### Numerical experiment: gap between filled and empty levels and maximum shift of a host atom of point defects in crystals that contain sulfur

Recorded below are the gap between filled and empty levels and maximum shift of a host atom of 8 point defects in crystals that contain sulfur. Every value was calculated with PBE using GPAW.

```json
[
  {"crystal": "SiGe3S8", "crystal structure": "C2", "defect": "S vacancy (site 3 of 4), cell of 23 atoms", "gap between filled and empty levels (eV)": 1.12, "max. shift of a host atom (Å)": 0.64},
  {"crystal": "Ge4SnTe4S", "crystal structure": "Cm", "defect": "Te vacancy (site 1 of 4), cell of 29 atoms", "gap between filled and empty levels (eV)": 0.02, "max. shift of a host atom (Å)": 0.71},
  {"crystal": "ZnCd5Se5S", "crystal structure": "Pm", "defect": "Cd vacancy (site 5 of 5), cell of 23 atoms", "gap between filled and empty levels (eV)": 0.00, "max. shift of a host atom (Å)": 0.17},
  {"crystal": "BaS2", "crystal structure": "C2/c", "defect": "Li interstitial, cell of 25 atoms", "gap between filled and empty levels (eV)": 0.00, "max. shift of a host atom (Å)": 0.35},
  {"crystal": "GaInCu2S4", "crystal structure": "I-4", "defect": "In-on-Cu antisite (site 2 of 2), cell of 32 atoms", "gap between filled and empty levels (eV)": 0.00, "max. shift of a host atom (Å)": 0.26},
  {"crystal": "Zn3Cd3TeS5", "crystal structure": "P3m1", "defect": "S vacancy (site 1 of 5), cell of 35 atoms", "gap between filled and empty levels (eV)": 0.28, "max. shift of a host atom (Å)": 0.79},
  {"crystal": "ZnS", "crystal structure": "P6_3mc", "defect": "F interstitial, +2.4% biaxial strain in the (0001) plane, cell of 33 atoms", "gap between filled and empty levels (eV)": 0.00, "max. shift of a host atom (Å)": 0.19},
  {"crystal": "HfTiS4", "crystal structure": "Pc", "defect": "S vacancy (site 3 of 4), cell of 23 atoms", "gap between filled and empty levels (eV)": 0.00, "max. shift of a host atom (Å)": 0.30}
]
```

No crystal in the table exceeds the S vacancy in Zn3Cd3TeS5 in maximum shift of a host atom (0.79 Å), and none falls below the Cd vacancy in ZnCd5Se5S (0.17 Å). The gap between filled and empty levels and the maximum shift of a host atom broadly go together: crystals whose gap between filled and empty levels is larger mostly have a larger maximum shift of a host atom. The tendency fails for the S vacancy in SiGe3S8 relative to the Te vacancy in Ge4SnTe4S: the gap between filled and empty levels is larger for the S vacancy in SiGe3S8 (1.12 eV, as against 0.02 eV), whereas the maximum shift of a host atom is smaller (0.64 Å, as against 0.71 Å).